## Table of static permittivity and band gap for crystals that contain beryllium

Below are calculated static permittivity and band gap for 10 crystals that contain beryllium. Method: PBEsol, program: VASP 6.6.1.

| crystal | structure | static relative permittivity | band gap (eV) |
|---|---|---|---|
| ZnBe3O4 | I-42m | 8 | 4.349 |
| ZnBeS2 | R3m | 8 | 2.687 |
| Be4CdSe2S3 | R3m | 8 | 2.058 |
| Mg3BeTe4 | P-43m | 8 | 2.370 |
| ZnBeSe2 | R3m | 9 | 2.225 |
| Be5CdTe6 | P31m | 9 | 1.917 |
| BeCdSeS | R3m | 9 | 1.859 |
| MgZn2BeTe4 | P3m1 | 10 | 1.645 |
| MgBe2As2 | P-3m1 | 19 | 0.334 |
| Be2CdN2 | P-3m1 | 27 | 1.306 |

Band gap and static permittivity tend to move in opposite directions here. The crystals with a larger band gap mostly show a lower static permittivity. Compare ZnBeSe2 and Be4CdSe2S3: ZnBeSe2 has a band gap of 2.225 eV and Be4CdSe2S3 one of 2.058 eV, so ZnBeSe2 has the larger band gap. Its static permittivity is higher, though: 9 for ZnBeSe2, 8 for Be4CdSe2S3.